### Calculated ionisation energy, minimum direct gap and electron affinity of films that contain titanium

The ionisation energy, minimum direct gap and electron affinity of 15 films that contain titanium are listed in the table below. All values were calculated with PBE in GPAW.

| crystal | crystal structure | film | ionisation energy (eV) | minimum direct gap (eV) | electron affinity (eV) |
|---|---|---|---|---|---|
| ZrTiO4(100) | P-42_1m | 4.8 Å | 7.69 | 3.603 | 4.14 |
| HfTiO4(010) | P2_1/m | 7.3 Å | 7.36 | 3.558 | 3.90 |
| La2MgTiO6(010) | P2_1/c | 5.7 Å | 5.13 | 3.362 | 1.88 |
| NaLaTi2O6(100) | I-42m | 5.5 Å | 5.52 | 3.181 | 2.37 |
| Sr2TiSnO6(100) | I4/m | 5.6 Å | 5.40 | 3.003 | 2.46 |
| LaTi2TaO8(100) | I-4m2 | 10.6 Å | 6.71 | 2.791 | 3.99 |
| Zr2Ti2SO7(100) | – | 8 Å, S at the surface | 7.27 | 2.742 | 4.53 |
| TiO2(001) | rutile | 5.9 Å | 6.88 | 2.724 | 4.16 |
| TiSnO4(110) | I4_1md | 7.1 Å | 7.73 | 2.148 | 5.58 |
| Ti2N2O(010) | Cc | 10.3 Å | 6.29 | 1.727 | 4.62 |
| MgTiCu2O4(010) | C2/m | 6.1 Å | 4.80 | 1.562 | 3.25 |
| Zr3Ti3S4O8(001) | – | 8 Å, S at the surface | 6.81 | 1.462 | 5.35 |
| Sr3Ca3Ti6S4O14(100) | – | 8 Å, S at the surface | 7.00 | 1.414 | 5.64 |
| HfTiS4(010) | Pc | 18.6 Å | 6.00 | 0.821 | 5.30 |
| TiSiO4(100) | Pmn2_1 | 4.2 Å | 6.64 | 0.595 | 6.08 |

In most cases, the minimum direct gap is smaller where the electron affinity is larger. Counter to the trend, ZrTiO4(100) shows a minimum direct gap of 3.603 eV, which is larger than the 3.003 eV found for Sr2TiSnO6(100), even though ZrTiO4(100) has the larger electron affinity (4.14 eV against 2.46 eV). The largest minimum direct gap in the table is found for ZrTiO4(100) (3.603 eV), and the smallest minimum direct gap for TiSiO4(100) (0.595 eV).